**Values of elastic constant C44 and product of resistivity and mean free path calculated for crystals that contain silicon**

Calculations with PBEsol, carried out in GPAW 26.7.0, provided the elastic constant C44 and product of resistivity and mean free path of the 12 crystals that contain silicon given in the table.

| crystal | C44 (GPa) | resistivity × mean free path (×10⁻¹⁶ Ω m²) |
|---|---|---|
| ZrHfSiGe (P4/mmm) | 21.24 | 36.125 |
| NbSiC2 (P3m1) | 58.08 | 10.269 |
| Pd2SiGe (P4/mmm) | 7.08 | 8.322 |
| TaNiSi (half-Heusler) | 81.12 | 9.181 |
| TaSiC2 (P3m1) | 67.85 | 13.432 |
| CoMoSi (half-Heusler) | 91.20 | 9.475 |
| TaSiC2 (R3m) | 49.25 | 15.126 |
| TaWSiC (P3m1) | 187.13 | 11.855 |
| WSiC2 (P3m1) | 71.96 | 17.314 |
| CoSi2 (fluorite) | 91.57 | 9.275 |
| WMoSiC (P3m1) | 225.29 | 15.331 |
| TiVSi2 (P4/mmm) | 2.01 | 12.341 |

The product of resistivity and mean free path does not follow the elastic constant C44 in any clear way for these crystals. With 225.29 GPa, WMoSiC has the highest elastic constant C44 of all crystals in the table, whereas the elastic constant C44 of TiVSi2 is lowest, at 2.01 GPa.

Calculations of this kind do not show whether all of these crystals can be made, and some of them exist only on paper.